Calculated density of states near the Fermi level and Fermi velocity for crystals that contain silver

I ran PBE calculations in FLEUR for 10 crystals that contain silver, and the table gives their density of states near the Fermi level and Fermi velocity. The mean atomic mass column is derived from the formulas, not from the calculations.

\begin{tabular}{lrrrr}
\hline
crystal & structure & mean atomic mass (u) & DOS within 0.2 eV of the Fermi level (states/eV per atom) & mean Fermi velocity (×10⁵ m/s) \\
\hline
Ag3Au & R-3m & 130.1 & 0.268 & 13.0 \\
Li2TlAg & Heusler & 81.5 & 0.319 & 10.6 \\
LiAg & CsCl type & 57.4 & 0.295 & 10.1 \\
Ag3Pt & Cu3Au type & 129.7 & 0.285 & 8.5 \\
NiCuAgSn & F-43m & 87.2 & 0.418 & 8.0 \\
AlNiAgPt & P4mm & 97.2 & 0.453 & 5.2 \\
ScAg2 & I4/mmm & 86.9 & 0.425 & 5.0 \\
CoAg3 & R-3m & 95.6 & 0.700 & 4.4 \\
AgIr & WC type & 150.0 & 1.188 & 3.0 \\
Co2NiAg & P4mm & 71.1 & 1.035 & 2.8 \\
\hline
\end{tabular}

The highest Fermi velocity in the table belongs to Ag3Au (13.0 ×10⁵ m/s), the lowest to Co2NiAg (2.8 ×10⁵ m/s). The Fermi velocity and the density of states near the Fermi level tend to move in opposite directions in this set. Li2TlAg does not follow this: its Fermi velocity is higher than that of Ag3Pt (10.6 ×10⁵ m/s against 8.5 ×10⁵ m/s), yet its density of states near the Fermi level is higher (0.319 states/eV per atom against 0.285 states/eV per atom).